For this table we took 11 crystals that contain yttrium and ran revTPSS calculations in VASP to get their band gaps. The structures we used had already been relaxed with r2SCAN, a different method from the one used here. Mean atomic mass was taken straight from the formula rather than from the calculations.

\begin{tabular}{lrr}
\hline
crystal & band gap (eV) & mean atomic mass (u) \\
\hline
Y2Si2O7 (P2\_1/c) & 5.15 & 31 \\
YOF (P4/nmm) & 5.09 & 41 \\
Y2O3 (P2\_1/m) & 2.86 & 45 \\
YScGa2O6 (P-3m1) & 2.77 & 37 \\
YIn3O6 (Pm) & 1.49 & 53 \\
YSc2In2N5 (R-3m) & 0.71 & 48 \\
Y4AsPSe3 (P-6m2) & 0.00 & 78 \\
Y2MgAg2Sn (P3m1) & 0.00 & 89 \\
LuYZrTa (Pmm2) & 0.00 & 134 \\
YAgSn (P6\_3mc) & 0.00 & 105 \\
YIr2Si2 (P4/nmm) & 0.00 & 106 \\
\hline
\end{tabular}

When we split the table, the 5 crystals that contain oxygen averaged a band gap of 3.47 eV and the rest one of 0.12 eV. Crystals whose mean atomic mass was higher usually had a band gap that was smaller, with some exceptions. One exception was YOF against YScGa2O6. YOF had the higher mean atomic mass (41 u against 37 u), yet its band gap was larger, 5.09 eV against 2.77 eV.